Here we compare 17 films that contain cadmium. For each, the table gives the ionisation energy and minimum direct gap. These were calculated with SCAN, using VASP. Before these calculations, all structures had been relaxed with PBE.

| crystal | crystal structure | film | ionisation energy (eV) | minimum direct gap (eV) |
|---|---|---|---|---|
| CdTe(110) | zinc blende | 11.7 Å | 5.48 | 1.5 |
| BeCd2Se2S(010) | Imm2 | 6.1 Å | 5.41 | 1.7 |
| CdSiN2(11-20) | R3m | 9.5 Å | 5.15 | 0.5 |
| CdHgTeSe(11-20) | R3m | 6.8 Å | 5.45 | 1.2 |
| Cd6Te5Se(10-10) | P31m | 20.8 Å | 5.56 | 1.2 |
| Cd3Te2Se(10-10) | – | 12 Å, Se at the surface | 5.77 | 1.3 |
| Mg2ZnCdO4(11-20) | P3m1 | 5.1 Å | 5.79 | 2.0 |
| Zn2Cd3TeSe4(010) | Cm | 4.3 Å | 5.94 | 2.3 |
| MgCdSe2(11-20) | P3m1 | 8.6 Å | 6.38 | 2.4 |
| Cd2SeS(10-10) | – | 8 Å, S at the surface | 6.23 | 1.8 |
| Cd5Te4S(11-20) | R3m | 6.9 Å | 5.61 | 1.7 |
| Cd2TeSe(10-10) | – | 8 Å, Te at the surface | 5.30 | 1.2 |
| CdS(10-10) | wurtzite | 18.2 Å | 6.24 | 1.6 |
| ZnCdBrN(11-20) | R3m | 5.2 Å | 5.17 | 1.2 |
| CdSe(10-10) | – | 8 Å, Se at the surface | 5.97 | 1.6 |
| Cd2P3Cl(001) | C2/c | 11.3 Å | 5.34 | 0.3 |
| MgCdSeS(11-20) | P3m1 | 8.4 Å | 6.34 | 2.5 |

A higher ionisation energy usually means a larger minimum direct gap in this table. The link is a tendency, not an exact one. Compare Cd3Te2Se(10-10) with BeCd2Se2S(010). The ionisation energy of Cd3Te2Se(10-10) is higher, 5.77 eV against 5.41 eV. But the minimum direct gap of Cd3Te2Se(10-10) is smaller, 1.3 eV against 1.7 eV.